Here we collect the band gaps of 10 crystals that contain sulfur. The values come from calculations with PBE0, run in VASP 6.6.1. These calculations start from structures relaxed beforehand with r2SCAN. The mean atomic mass comes from the chemical formula, not from the calculations.

```
crystal	mean atomic mass (u)	band gap (eV)
ZnS (wurtzite)	48.72	4.14
NaAgH2S2 (Pm)	32.83	3.53
GaInTeS2 (Imm2)	75.25	3.44
Cd5HgSeS5 (P31m)	83.49	2.47
CdCu2GeS4 (Pmn2_1)	55.05	2.45
Nb2S5 (C2/c)	49.44	1.59
BaPdS3 (P6_3/mmc)	67.99	1.56
GaSbTeS2 (Imm2)	76.64	1.00
Ge8Te3Se2S3 (C2/m)	76.12	0.93
Hg4Te2SeS (P3m1)	146.07	0.42
```

The mean atomic mass tends to fall as the band gap rises. When the band gap is larger, the mean atomic mass is mostly lower. An exception is GaInTeS2. Its band gap of 3.44 eV is larger than the 1.59 eV of Nb2S5. Its mean atomic mass of 75.25 u is higher than the 49.44 u of Nb2S5. The 3 crystals that contain selenium have a mean band gap of 1.27 eV. The others have a mean of 2.53 eV. The band gap ranges from 0.42 eV for Hg4Te2SeS to 4.14 eV for ZnS.